# Calculated band gap and volume per atom for a set of crystals of three elements

Calculations with VASP at the r2SCAN level supply the band gap and volume per atom of the 7 crystals of three elements assembled in the table.

| crystal | structure | band gap (eV) | volume per atom (Å³) |
|---|---|---|---|
| YAl2N3 | P2_1/m | 2.0 | 10.8 |
| MgNbO3 | cubic perovskite | 0.0 | 12.9 |
| Ti5NbC3 | P31m | 0.0 | 13.4 |
| BaTiF6 | R-3m | 5.0 | 14.3 |
| InAgSe2 | Amm2 | 0.0 | 28.3 |
| Al5GaSb6 | P3m1 | 1.0 | 29.4 |
| ZnCd4Te5 | R3m | 1.1 | 33.9 |

Across the table, the band gap and the volume per atom appear largely unrelated.